This section reports the elastic constant C44, lattice parameter a, elastic constant C33 and elastic constant C11 of 11 crystals of space group P4/mmm that contain arsenic. The values were calculated with VASP, using PBEsol.

| crystal | C44 (GPa) | a (Å) | C33 (GPa) | C11 (GPa) |
|---|---|---|---|---|
| SrCa2AsN | 40.2 | 4.7367 | 138 | 140.93 |
| Ca2AsH | 21.4 | 4.7087 | 105 | 99.73 |
| KMg4As2P | 2.3 | 4.3795 | 43 | 86.76 |
| CsZn4Sb2As | 17.4 | 4.3339 | 36 | 52.52 |
| Mg2AsH | 26.4 | 4.2169 | 157 | 117.85 |
| RbZn4As3 | 15.4 | 4.1231 | 51 | 92.17 |
| KZn4As3 | 10.3 | 4.1023 | 48 | 95.60 |
| YScAs2 | 38.9 | 3.9616 | 205 | 154.89 |
| Zn2AsH | 29.8 | 3.9330 | 140 | 111.80 |
| ScAlAs2 | 26.1 | 3.7638 | 168 | 155.45 |
| CsZn4AsN2 | 11.6 | 3.7628 | 88 | 138.19 |

In general, the elastic constant C44 is higher where the elastic constant C33 is higher. This does not hold for ScAlAs2 compared with SrCa2AsN. With a higher elastic constant C33, 168 GPa versus 138 GPa, ScAlAs2 nonetheless has a lower elastic constant C44, 26.1 GPa versus 40.2 GPa. For KZn4As3 and CsZn4Sb2As, the tendency is not followed either. KZn4As3 is found to have the higher elastic constant C33 of the two (48 GPa and 36 GPa, respectively), whereas the elastic constant C44 calculated for KZn4As3 (10.3 GPa) is lower than that calculated for CsZn4Sb2As (17.4 GPa). The lowest elastic constant C44 was calculated for KMg4As2P, 2.3 GPa, whereas SrCa2AsN reaches the highest elastic constant C44 in the set, 40.2 GPa.